# Table of formation energy and Young's modulus for crystals that contain lithium

The table covers 14 crystals that contain lithium. Their formation energy and Young's modulus were not measured but calculated, using MACE-MPA-0 as implemented in MACE.

```
crystal        structure  formation energy (eV/atom)  Young's modulus (GPa)
NaLi3TiSe4         P-43m                     -1.2172                     20
LiAuTe4             P2/c                     -0.2900                     23
LiAgBrCl          P4/mmm                     -1.1050                     27
Na7LiB4O10            P1                     -2.2247                     48
Li2SnPbO4          P-6m2                     -1.5804                     51
NaLi2Ga3Se3S3       P31m                     -0.7821                     54
Li2CS3          P6_3/mcm                     -0.5482                     55
LiCdPtSn           F-43m                     -0.4673                     61
Li2MgP              Pnma                     -0.5308                     63
Li6SbAs             Amm2                     -0.6560                     66
NaLi6BiO6           R-3m                     -1.7677                     81
LiAgO             P4/mmm                     -1.0332                    109
Li6PbO5             I4mm                     -1.7456                    110
LiGaNi3Cu3          Amm2                     -0.1209                    122
```

LiGaNi3Cu3 came out with the highest formation energy (-0.1209 eV/atom), while Na7LiB4O10 had the lowest (-2.2247 eV/atom). The table showed no evident trend linking the Young's modulus to the formation energy. Some of the crystals listed here exist only on paper. The calculations did not establish whether each of them can be made.